The following table summarises calculated substitution energy and density of states near the Fermi level for 12 bromine-doped crystals that contain selenium, obtained with PBE+D3(BJ) in VASP.

```
crystal,crystal structure,defect,substitution energy (eV),DOS within 0.4 eV of the Fermi level (states/eV per atom)
TiSeS,P3m1,"Br-doped, cell of 36 atoms",-0.49,0.3
HfTiTe2Se2,P2/m,"Br-doped, cell of 24 atoms",-0.32,0.4
Zr2Pt3Se8S2,P-3m1,"Br-doped, cell of 45 atoms",0.11,0.2
HfTaTe2Se2,Pm,"Br-doped, cell of 24 atoms",-0.04,0.4
NbWTe2Se2,P-6m2,"Br-doped, cell of 24 atoms",0.93,0.6
Sn2TeSeS2,P3m1,"Br-doped, −2% biaxial strain in the (0001) plane, cell of 24 atoms",-1.23,0.3
HfTeSe,P3m1,"Br-doped, cell of 27 atoms",-0.03,0.3
TaWSe2S2,P-6m2,"Br-doped, cell of 24 atoms",1.34,0.4
PtSeS,C2/m,"Br-doped, cell of 36 atoms",0.76,0.2
Zr2Te2SeS,P3m1,"Br-doped, cell of 24 atoms",-1.28,0.5
PtTeSe,P3m1,"Br-doped, cell of 27 atoms",0.34,0.4
PtSnSe3S,P3m1,"Br-doped, cell of 24 atoms",0.02,0.2
```

The two ends of the range in substitution energy are marked by Br-doped TaWSe2S2, with 1.34 eV, and by Br-doped Zr2Te2SeS, with −1.28 eV. Comparing the density of states near the Fermi level with the substitution energy across the table reveals no clear trend.

The defects are neutral, and their energies refer to atoms exchanged with the pure elements.